# The band gap, electron affinity and ionisation energy of single layers that contain sulfur

The following table gathers 10 single layers that contain sulfur. For each of them, the band gap, electron affinity and ionisation energy were obtained by calculation with r2SCAN in VASP. Before these calculations were made, the structures were relaxed with PBE, a different method.

| crystal | band gap (eV) | electron affinity (eV) | ionisation energy (eV) |
|---|---|---|---|
| NiPS3 | 0.833 | 4.930 | 5.8 |
| Y2Te2S | 0.999 | 5.026 | 6.0 |
| Hf3Se5S | 1.038 | 4.971 | 6.0 |
| Bi2S3 | 1.404 | 5.298 | 6.7 |
| PtSnS4 | 1.481 | 4.959 | 6.4 |
| Pt3Se4S2 | 1.701 | 4.482 | 6.2 |
| MgSbS3 | 1.778 | 4.847 | 6.6 |
| In3Se2S | 1.884 | 4.450 | 6.3 |
| Al3Se2S | 2.334 | 3.864 | 6.2 |
| Ga3Se2S | 2.407 | 3.810 | 6.2 |

Of all the crystals in the table, Bi2S3 has the largest electron affinity, 5.298 eV, and Ga3Se2S the smallest, 3.810 eV. As a broad tendency, the crystals with the larger electron affinity are those with the smaller band gap, but the tendency admits exceptions. Bi2S3 is an exception: its electron affinity is larger than that of NiPS3 (5.298 eV against 4.930 eV), yet its band gap is larger, 1.404 eV against 0.833 eV.